**Computed defect formation energy and density of states near the Fermi level across point defects in crystals that contain tellurium**

In this experiment the defect formation energy and density of states near the Fermi level of 14 point defects in crystals that contain tellurium were computed with PBE, and VASP 6.6.1 was used for all runs. The table collects the results.

```
crystal     crystal structure                                                             defect  defect formation energy (eV)  DOS within 0.4 eV of the Fermi level (states/eV per atom)
NaLiSc2Te4             P4/mmm               Te vacancy (next to 2 Li and 4 Sc), cell of 31 atoms                         2.534                                                      0.219
Zr6MnTe2                P-62m                                Mn-on-Te antisite, cell of 27 atoms                         2.656                                                      1.006
ZrSnTe4                     –        Te vacancy (next to 1 Sn and 2 Zr), sheet, cell of 35 atoms                         0.366                                                      0.348
CuBiTeO                P4/nmm                                Te-on-Bi antisite, cell of 32 atoms                         2.084                                                      0.192
PtTeSe                   P3m1                                       Se vacancy, cell of 26 atoms                         1.433                                                      0.364
ZrTiPTe2                    –  Te-on-P antisite (next to 4 Ti and 2 Zr), sheet, cell of 20 atoms                         1.678                                                      0.501
Bi2TeO2                I4/mmm                                Te-on-Bi antisite, cell of 25 atoms                         1.791                                                      0.127
MgTiSnTe4                   –                                Ti vacancy, sheet, cell of 27 atoms                         1.772                                                      0.426
Cr2TeSe                 P-3m1                                Se-on-Te antisite, cell of 32 atoms                        -0.535                                                      0.543
PdPtTe2Se2                 Pm                                Te-on-Pd antisite, cell of 24 atoms                         1.436                                                      0.406
GaInTe2                  P2/m                                   O interstitial, cell of 25 atoms                        -1.093                                                      0.407
FeTe                NiAs type                                       Te vacancy, cell of 31 atoms                         2.083                                                      1.053
CdSnTe2                  Cmmm                  Cd-on-Te antisite (site 2 of 4), cell of 24 atoms                         1.228                                                      0.285
CdSnTeSe                  R3m                                  Se interstitial, cell of 29 atoms                         0.987                                                      0.148
```

No crystal here exceeds the Te vacancy in FeTe in density of states near the Fermi level, which reaches 1.053 states/eV per atom, and none falls below the Te-on-Bi antisite in Bi2TeO2, which comes to 0.127 states/eV per atom. Sorting by defect formation energy does not put the density of states near the Fermi level values into any recognisable order. In these calculations the defects carry no charge. The energies assume that atoms are exchanged with the pure elements.